Below are the maximum zone-centre phonon frequency without LO shift and density of states near the Fermi level of 6 crystals of three elements. The calculations used PBE as implemented in GPAW.

```
crystal           max. phonon at Γ, no LO shift (cm⁻¹)  DOS within 0.2 eV of the Fermi level (states/eV per atom)
CuAuSb2 (P-3m1)                                  183.2                                                        0.4
TaNi2Ru (P4/mmm)                                 252.6                                                        0.9
Rb2MoCl6 (Fm-3m)                                 319.3                                                        0.7
CoNiSi4 (P4/mmm)                                 410.6                                                        0.2
Ta2VC3 (P-3m1)                                   664.1                                                        0.4
Hf2TiC3 (P-3m1)                                  677.9                                                        0.1
```

Of all entries, TaNi2Ru has the highest density of states near the Fermi level (0.9 states/eV per atom) and Hf2TiC3 the lowest density of states near the Fermi level (0.1 states/eV per atom). Compared pair by pair, the crystal whose density of states near the Fermi level is higher usually has the lower maximum zone-centre phonon frequency without LO shift. The tendency does not hold for Rb2MoCl6 and CuAuSb2. Although Rb2MoCl6 has a higher density of states near the Fermi level (0.7 states/eV per atom against 0.4 states/eV per atom), its maximum zone-centre phonon frequency without LO shift of 319.3 cm⁻¹ is higher than the 183.2 cm⁻¹ of CuAuSb2.